Crystals of space group Cmcm: calculated density and volume per atom

For 17 crystals of space group Cmcm, the density and volume per atom were calculated with PET-MAD-S 1.6, using UPET 0.3.1. The results are given in the table below.

| crystal | density (g/cm³) | volume per atom (Å³) |
|---|---|---|
| TaBiO4 | 8.963 | 14.02 |
| ZnCu2 | 8.789 | 12.12 |
| YAg | 6.609 | 24.72 |
| YIn2N3 | 6.423 | 15.54 |
| YGe3 | 6.174 | 20.63 |
| YGe | 5.866 | 22.86 |
| CuBiSCl2 | 5.713 | 21.83 |
| Sc2InN3 | 4.951 | 13.79 |
| BaFe2S3 | 4.813 | 19.85 |
| CdSO4 | 4.736 | 12.18 |
| VInO4 | 4.676 | 13.60 |
| NaNbO3 | 4.619 | 11.78 |
| SrCaTi2O6 | 4.598 | 11.54 |
| Al6Cu2Ru | 4.434 | 16.23 |
| LaMg2 | 3.688 | 28.14 |
| SrSi6 | 3.172 | 19.15 |
| CsLi2Cl3 | 2.599 | 26.96 |

The volume per atom and the density show no clear relation in this table. Density equals the mean atomic mass over the volume per atom. If the mass is given in u and the volume in Å³, the quotient times 1.6605 is the density in g/cm³. The 5 crystals that contain oxygen have a mean volume per atom of 12.62 Å³, while the others have a mean of 20.15 Å³. Although the volume per atom of TaBiO4 (14.02 Å³) is close to that of Sc2InN3 (13.79 Å³), their density differs clearly: 8.963 g/cm³ against 4.951 g/cm³. The largest volume per atom in the table belongs to LaMg2, at 28.14 Å³, and the smallest to SrCaTi2O6, at 11.54 Å³.